Results for crystals of two elements: density of states near the Fermi level, c-axis product of resistivity and mean free path and Drude plasma energy

Below are 13 crystals of two elements. Their density of states near the Fermi level, c-axis product of resistivity and mean free path and Drude plasma energy come from calculations with PBE, run in FLEUR MaX-R8.1. These results rest on structures relaxed with PBEsol, which is another method than the one used here. The mean atomic mass is not a calculated result. It follows directly from the formula of each crystal.

\begin{tabular}{lrrrr}
\hline
crystal & mean atomic mass (u) & DOS within 0.2 eV of the Fermi level (states/eV per atom) & c-axis product of resistivity and mean free path (×10⁻¹⁶ Ω m²) & Drude plasma energy (eV) \\
\hline
WC (WC type) & 97.9 & 0.1 & 28.6 & 3.266 \\
HfH2 (I4/mmm) & 60.2 & 0.2 & 17.7 & 4.059 \\
ZrH2 (I4/mmm) & 31.1 & 0.2 & 17.9 & 3.755 \\
ZnPt (P4/mmm) & 130.2 & 0.2 & 7.7 & 7.531 \\
TiH2 (I4/mmm) & 16.6 & 0.4 & 13.9 & 3.192 \\
MoP (WC type) & 63.5 & 0.4 & 9.0 & 5.527 \\
CdPd (WC type) & 109.4 & 0.4 & 11.1 & 6.698 \\
CuPt (R-3m) & 129.3 & 0.4 & 14.5 & 7.111 \\
ZnPt (WC type) & 130.2 & 0.5 & 7.1 & 7.726 \\
NbIr (P4/mmm) & 142.6 & 0.8 & 6.0 & 7.939 \\
NiCu (R-3m) & 61.1 & 0.8 & 10.9 & 5.494 \\
TiAl (P4/mmm) & 37.4 & 0.9 & 10.2 & 4.909 \\
NiRu (R-3m) & 79.9 & 1.3 & 4.9 & 7.573 \\
\hline
\end{tabular}

On the whole, a higher Drude plasma energy goes with a smaller c-axis product of resistivity and mean free path in this table. A few crystals may not follow this. CuPt and TiAl go against this tendency. CuPt has the higher Drude plasma energy of the two (7.111 eV and 4.909 eV), but its c-axis product of resistivity and mean free path of 14.5 ×10⁻¹⁶ Ω m² is larger than that of TiAl, which is 10.2 ×10⁻¹⁶ Ω m². HfH2 and TiH2 also go against the tendency. With 4.059 eV, the Drude plasma energy of HfH2 is higher than the 3.192 eV of TiH2. Its c-axis product of resistivity and mean free path, however, is larger, at 17.7 ×10⁻¹⁶ Ω m² compared with 13.9 ×10⁻¹⁶ Ω m². Of all the crystals here, WC has the largest c-axis product of resistivity and mean free path, with 28.6 ×10⁻¹⁶ Ω m². The smallest c-axis product of resistivity and mean free path is found for NiRu, with 4.9 ×10⁻¹⁶ Ω m².